The table lists mean nearest-neighbour distance, formation energy and density for 14 crystals that contain zirconium, calculated with PBEsol in VASP 6.6.1. Calculations of this kind do not show whether all of these crystals can be made, and some of them exist only on paper.

| crystal | structure | mean nearest-neighbour distance (Å) | formation energy (eV/atom) | density (g/cm³) |
|---|---|---|---|---|
| Zr4Nb3N7 | C2/m | 2.2003 | -1.6478 | 7.8 |
| ZrNiSi2 | P4mm | 2.4551 | -0.6056 | 5.9 |
| ZrHfN2 | Fdd2 | 2.2475 | -1.9373 | 10.7 |
| ZrHf9 | P-6m2 | 3.0882 | 0.0002 | 13.0 |
| Ca2ZrSnO6 | Pmm2 | 2.0910 | -2.7610 | 4.7 |
| Zr2CoNiO6 | R3 | 2.0367 | -2.2486 | 5.9 |
| ZrHfSi2O8 | P-4m2 | 1.8305 | -3.0217 | 5.6 |
| ZrCu | Cmcm | 2.6171 | -0.1365 | 7.6 |
| Zr3HfSi4 | Pm | 2.5833 | -0.9951 | 6.8 |
| Zr2HfSn3N8 | C2/m | 2.1182 | -0.7923 | 7.4 |
| Zr4HfCN4 | R3m | 2.2659 | -1.7830 | 8.5 |
| ZrV2PbO6 | Fm-3m | 2.0529 | -2.0853 | 7.6 |
| ZrTiAs2 | P3m1 | 2.5885 | -1.0921 | 6.5 |
| Zr4Pt7Ge6 | Im-3m | 2.6599 | -0.7697 | 12.7 |

As a rule, though not without exceptions, the formation energy is higher for crystals whose mean nearest-neighbour distance is larger. A departure from this pattern is seen for Zr4HfCN4 and Zr2HfSn3N8. Their mean nearest-neighbour distances are 2.2659 Å and 2.1182 Å, so Zr4HfCN4 has the larger mean nearest-neighbour distance, but the formation energies are -1.7830 eV/atom and -0.7923 eV/atom, so the formation energy of Zr4HfCN4 is lower. With mean nearest-neighbour distances of 2.0910 Å and 2.1182 Å, Ca2ZrSnO6 and Zr2HfSn3N8 are almost alike in this respect, but the formation energy is -2.7610 eV/atom for Ca2ZrSnO6 and -0.7923 eV/atom for Zr2HfSn3N8.